The table lists the density of states near the Fermi level and work function of 7 films that contain titanium, as calculated with AM05 in Quantum ESPRESSO. All structures had been relaxed beforehand, with PBEsol.

| crystal | crystal structure | film | DOS within 0.2 eV of the Fermi level (states/eV per atom) | work function (eV) |
|---|---|---|---|---|
| TiO(10-11) | – | 7 Å, O at the surface | 0.5 | 3.467 |
| Ti9Se2O7(10-11) | – | 7 Å, Se at the surface | 0.7 | 4.378 |
| Zr2Ti11(0001) | – | 12 Å, Zr at the surface | 0.9 | 2.817 |
| Ti11Ta2(0001) | – | 12 Å, Ta at the surface | 1.1 | 3.370 |
| TiS(11-20) | – | 11 Å, S at the surface | 0.8 | 3.528 |
| Ti11Nb2(0001) | – | 12 Å, Nb at the surface | 1.0 | 3.313 |
| TiMoN2(10-10) | P-3m1 | 9.8 Å | 0.4 | 4.199 |

For Ti11Ta2(0001), a density of states near the Fermi level of 1.1 states/eV per atom is calculated, which is the highest in the table. The lowest density of states near the Fermi level is that of TiMoN2(10-10), 0.4 states/eV per atom. Work function and density of states near the Fermi level tend to run in opposite directions: where the work function is larger, the density of states near the Fermi level is mostly lower. This does not hold for every pair. Ti11Ta2(0001) has a larger work function than Zr2Ti11(0001) (3.370 eV against 2.817 eV), but a higher density of states near the Fermi level (1.1 states/eV per atom against 0.9 states/eV per atom).